Calculated band gap and ionisation energy of films with (11-20) faces

The band gap and ionisation energy shown here for 11 films with (11-20) faces were not measured but calculated, with LDA as implemented in GPAW.

```
crystal            crystal structure             film  band gap (eV)  ionisation energy (eV)
NaBiF4(11-20)                   R-3m            4.0 Å           4.42                   6.882
K2BrCl(11-20)                   R-3m            8.8 Å           4.07                   5.881
Na2BrCl(11-20)                  R-3m           15.9 Å           3.91                   6.217
ZnHgTeSe(11-20)                  R3m            4.2 Å           1.75                   5.582
Zn2CdSe3(11-20)                 P3m1            6.1 Å           1.69                   5.818
Si(11-20)                   P6_3/mmc  7.6 Å, H-capped           1.56                   5.024
Ga2InSbAs2(11-20)               P3m1            4.2 Å           1.36                   5.107
Ga2BiAs(11-20)                   R3m            4.2 Å           1.07                   5.008
CdHgTeS(11-20)                  P3m1            8.7 Å           1.06                   5.633
SnPbTe2(11-20)                  R-3m            4.5 Å           0.73                   4.692
GaInBiAs(11-20)                 P3m1            6.5 Å           0.40                   4.929
```

Among these crystals, GaInBiAs(11-20) had the smallest band gap (0.40 eV) and NaBiF4(11-20) the largest (4.42 eV). On the whole, the ionisation energy increased with the band gap, so that crystals with a larger band gap mostly had a higher ionisation energy. This did not hold for Si(11-20) and CdHgTeS(11-20). The band gap of Si(11-20), 1.56 eV, exceeded that of CdHgTeS(11-20), 1.06 eV, but the ionisation energy of Si(11-20) was lower, at 5.024 eV against 5.633 eV. Separating the 3 crystals that contain arsenic from the others gave a mean band gap of 0.94 eV for the former and 2.40 eV for the latter.